This table covers 12 crystals that contain copper. Their Poisson's ratio, volume per atom, Debye temperature and shear modulus were calculated with PET-OMat-S using UPET 0.3.1.

```json
[
  {"crystal": "LaZnCu", "structure": "Imm2", "Poisson's ratio": 0.3681, "volume per atom (Å³)": 21.30, "elastic Debye temperature (K)": 181.1, "shear modulus (GPa)": 16},
  {"crystal": "CoCu4Ag", "structure": "Cm", "Poisson's ratio": 0.3562, "volume per atom (Å³)": 12.69, "elastic Debye temperature (K)": 308.2, "shear modulus (GPa)": 42},
  {"crystal": "FeCuAuPt", "structure": "Pmm2", "Poisson's ratio": 0.3486, "volume per atom (Å³)": 14.49, "elastic Debye temperature (K)": 264.6, "shear modulus (GPa)": 54},
  {"crystal": "Al2Cu2Pt", "structure": "C2/m", "Poisson's ratio": 0.3543, "volume per atom (Å³)": 13.61, "elastic Debye temperature (K)": 318.5, "shear modulus (GPa)": 47},
  {"crystal": "InCuSe2", "structure": "Ima2", "Poisson's ratio": 0.3272, "volume per atom (Å³)": 25.34, "elastic Debye temperature (K)": 217.2, "shear modulus (GPa)": 20},
  {"crystal": "LiCuBrCl", "structure": "Pm", "Poisson's ratio": 0.3682, "volume per atom (Å³)": 22.10, "elastic Debye temperature (K)": 195.7, "shear modulus (GPa)": 9},
  {"crystal": "CuRh3", "structure": "Pmmm", "Poisson's ratio": 0.3019, "volume per atom (Å³)": 13.57, "elastic Debye temperature (K)": 410.8, "shear modulus (GPa)": 99},
  {"crystal": "GaCu2BiSe4", "structure": "I-4", "Poisson's ratio": 0.4152, "volume per atom (Å³)": 25.44, "elastic Debye temperature (K)": 146.6, "shear modulus (GPa)": 10},
  {"crystal": "AlCu12Sn3", "structure": "P-6m2", "Poisson's ratio": 0.3287, "volume per atom (Å³)": 13.95, "elastic Debye temperature (K)": 308.7, "shear modulus (GPa)": 42},
  {"crystal": "VNiCu", "structure": "Imm2", "Poisson's ratio": 0.3148, "volume per atom (Å³)": 11.78, "elastic Debye temperature (K)": 446.8, "shear modulus (GPa)": 76},
  {"crystal": "YZnCu", "structure": "Imm2", "Poisson's ratio": 0.3711, "volume per atom (Å³)": 18.95, "elastic Debye temperature (K)": 220.8, "shear modulus (GPa)": 20},
  {"crystal": "InCd2CuS4", "structure": "I-42m", "Poisson's ratio": 0.3372, "volume per atom (Å³)": 23.84, "elastic Debye temperature (K)": 248.9, "shear modulus (GPa)": 21}
]
```

The Poisson's ratio ranges from 0.3019 for CuRh3 to 0.4152 for GaCu2BiSe4. The Poisson's ratio and the shear modulus mostly move in opposite directions in this table. Compared with InCuSe2, Al2Cu2Pt has a higher Poisson's ratio, 0.3543 against 0.3272. Even so, its shear modulus of 47 GPa is higher than that of InCuSe2, 20 GPa.